Films that contain copper and their mean nearest-neighbour distance, work function and density of states near the Fermi level

The table below lists the mean nearest-neighbour distance, work function and density of states near the Fermi level of 11 films that contain copper, as calculated with PBEsol in the unnamed code.

| crystal | crystal structure | film | mean nearest-neighbour distance (Å) | work function (eV) | DOS within 0.2 eV of the Fermi level (states/eV per atom) |
|---|---|---|---|---|---|
| ThCu2(10-11) | – | 10 Å, Cu at the surface | 2.614 | 3.25 | 0.831 |
| SrCu2N2(110) | P2/m | 10.0 Å | 1.986 | 3.55 | 0.693 |
| In4CuAg(100) | I422 | 13.5 Å | 2.735 | 4.06 | 0.415 |
| CuAu2Sn3(10-10) | P-3m1 | 7.4 Å | 2.663 | 4.26 | 0.557 |
| Al4CuIr(100) | I422 | 12.1 Å | 2.490 | 4.30 | 0.395 |
| Al4CuRu(100) | I422 | 8.9 Å | 2.501 | 4.34 | 0.571 |
| YCuAgSi2(100) | – | 8 Å, Ag at the surface | 2.467 | 4.42 | 0.471 |
| Cu3Sn(0001) | P6_3/mmc | 4.3 Å | 2.578 | 4.49 | 0.509 |
| TaCu4Ag2Sn(100) | – | 9 Å, Ta at the surface | 2.617 | 4.76 | 0.655 |
| AlCoCu(110) | I4mm | 8.0 Å | 2.391 | 4.77 | 0.800 |
| NiCu5(100) | C2/m | 18.4 Å | 2.484 | 4.97 | 0.477 |

The density of states near the Fermi level ranges from 0.395 states/eV per atom for Al4CuIr(100) to 0.831 states/eV per atom for ThCu2(10-11). The density of states near the Fermi level does not follow the mean nearest-neighbour distance in any evident way here. Al4CuIr(100) (mean nearest-neighbour distance 2.490 Å, density of states near the Fermi level 0.395 states/eV per atom) and Al4CuRu(100) (mean nearest-neighbour distance 2.501 Å, density of states near the Fermi level 0.571 states/eV per atom) agree closely in the first property and differ clearly in the second.